**Calculated volume per atom, band gap and density of crystals of space group R-3m that contain selenium**

So far, 13 crystals of space group R-3m that contain selenium have been calculated with PBE+D3(BJ) in the unnamed code, and their volume per atom, band gap and density are listed in the table.

```
crystal    volume per atom (Å³)  band gap (eV)  density (g/cm³)
AlCuSe2                   21.58           0.98             4.78
NaAsSe2                   22.40           0.78             4.74
Al2TeSe2                  22.75           0.00             4.96
Ga2TeSe2                  23.14           0.00             6.10
In2Se3                    24.93           0.00             6.22
NaBiSe2                   26.08           1.14             6.21
Sb2Se3                    26.27           0.00             6.07
Sb2TeSe2                  27.93           0.15             6.29
Bi2Se3                    28.23           0.17             7.70
Bi3Se4                    28.31           0.00             7.90
Sb2Te2Se                  29.71           0.00             6.46
Bi2TeSe2                  29.92           0.54             7.81
Bi4Te3Se3                 30.78           0.21             7.85
```

At 30.78 Å³, the volume per atom of Bi4Te3Se3 is the largest in the set, while AlCuSe2 comes lowest with 21.58 Å³. In general, the volume per atom is larger where the density is higher, with some exceptions. Against this trend, In2Se3 has a higher density than Sb2Se3 (6.22 g/cm³ and 6.07 g/cm³), but its volume per atom of 24.93 Å³ is smaller than the 26.27 Å³ of Sb2Se3. Throughout this report, density equals mean atomic mass over volume per atom. Taking u and Å³ as units, a factor of 1.6605 converts the quotient to g/cm³. The 5 crystals that contain bismuth have a mean volume per atom of 28.66 Å³, and the others one of 24.84 Å³.